Below are 8 crystals of three elements with their formation energy and mean nearest-neighbour distance. All values were calculated in MACE 0.3.16 at the MACE-MPA-0 level.

```
crystal,structure,formation energy (eV/atom),mean nearest-neighbour distance (Å)
SrHfO3,R-3c,-3.553,2.18
Ti3SnO8,Immm,-2.818,1.98
MgIn2O4,I4/mmm,-1.618,1.98
ScAlN2,Imma,-1.502,2.13
NbMoSi4,Cmme,-0.502,2.62
PdPt3S4,Fmmm,-0.433,2.34
Ga4InSb5,R3m,-0.143,2.70
Cr2MoGe6,C222,0.012,2.62
```

Most crystals with a larger mean nearest-neighbour distance have a higher formation energy too, but the trend is not strict. The trend fails for SrHfO3 and MgIn2O4. Although the mean nearest-neighbour distance of SrHfO3 is larger (2.18 Å, against 1.98 Å), its formation energy is lower, at -3.553 eV/atom against -1.618 eV/atom. Averaged over the 3 crystals that contain oxygen, the formation energy is -2.663 eV/atom. The remaining crystals average -0.514 eV/atom. Of all entries, Cr2MoGe6 shows the highest formation energy (0.012 eV/atom) and SrHfO3 the lowest (-3.553 eV/atom).